Data on crystals of space group I4/mmm: mean nearest-neighbour distance, formation energy and density

Listed here are 10 crystals of space group I4/mmm with their mean nearest-neighbour distance, formation energy and density, all calculated with AM05 using SIESTA.

```
crystal    mean nearest-neighbour distance (Å)  formation energy (eV/atom)  density (g/cm³)
La2Bi                                     3.35                       -0.75              8.0
BaZn2As2                                  2.73                       -0.66              6.2
WSi2                                      2.60                       -0.50             10.0
SrCo2As2                                  2.50                       -0.61              6.7
LaFe2As2                                  2.48                       -0.65              7.9
Nb2Se5                                    2.44                       -0.25              3.5
AsP4                                      2.31                        0.33              3.8
Nb2S5                                     2.31                       -0.55              2.4
CsLi2CuO2                                 2.14                       -1.24              4.6
Nb2O5                                     1.91                       -2.61              3.3
```

On the whole, a larger mean nearest-neighbour distance goes with a higher density. The tendency does not hold for BaZn2As2 and LaFe2As2. Here the crystal with the larger mean nearest-neighbour distance, BaZn2As2 (2.73 Å against 2.48 Å), has the lower density (6.2 g/cm³ against 7.9 g/cm³). The comparison of Nb2Se5 with CsLi2CuO2 gives a further exception. The mean nearest-neighbour distance is 2.44 Å for Nb2Se5 and 2.14 Å for CsLi2CuO2, so Nb2Se5 has the larger mean nearest-neighbour distance, yet its density of 3.5 g/cm³ is lower than the value of 4.6 g/cm³ for CsLi2CuO2. Although their mean nearest-neighbour distances are almost equal, at 2.48 Å and 2.44 Å, LaFe2As2 and Nb2Se5 differ clearly in density: 7.9 g/cm³ against 3.5 g/cm³.